Volume per atom, formation energy and band gap of crystals that contain bismuth

The 9 crystals that contain bismuth in the following table were each treated with r2SCAN+D3(BJ)-ATM in the unnamed code, and the table shows the calculated volume per atom, formation energy and band gap.

<table>
<tr><th>crystal</th><th>structure</th><th>volume per atom (Å³)</th><th>formation energy (eV/atom)</th><th>band gap (eV)</th></tr>
<tr><td>In4Bi3Sb</td><td>P-43m</td><td>37.2</td><td>-0.090</td><td>0.000</td></tr>
<tr><td>Bi3Te2Se</td><td>P-3m1</td><td>33.4</td><td>-0.252</td><td>0.000</td></tr>
<tr><td>ThBi</td><td>CsCl type</td><td>30.2</td><td>-0.664</td><td>0.000</td></tr>
<tr><td>NbSi2Bi</td><td>P6_3mc</td><td>26.5</td><td>0.685</td><td>0.000</td></tr>
<tr><td>NbBiC2</td><td>P6_3mc</td><td>19.3</td><td>0.662</td><td>0.589</td></tr>
<tr><td>Sn2Bi2O7</td><td>Fd-3m</td><td>13.5</td><td>-1.654</td><td>3.147</td></tr>
<tr><td>LaSc2BiO6</td><td>R3</td><td>13.4</td><td>-3.216</td><td>3.410</td></tr>
<tr><td>K2TaBiO6</td><td>Fm-3m</td><td>13.4</td><td>-2.117</td><td>1.211</td></tr>
<tr><td>BiVO4</td><td>I4_1/a</td><td>12.6</td><td>-2.136</td><td>2.394</td></tr>
</table>

Averaged over the 4 crystals that contain oxygen, the band gap is 2.541 eV. The remaining crystals average 0.118 eV. Crystals with a larger band gap tend to have a smaller volume per atom, although the trend is not perfect. The trend does not hold everywhere. Compare Sn2Bi2O7 and K2TaBiO6, with a band gap of 3.147 eV and 1.211 eV respectively. Although Sn2Bi2O7 has the larger band gap, its volume per atom of 13.5 Å³ is larger than the 13.4 Å³ found for K2TaBiO6.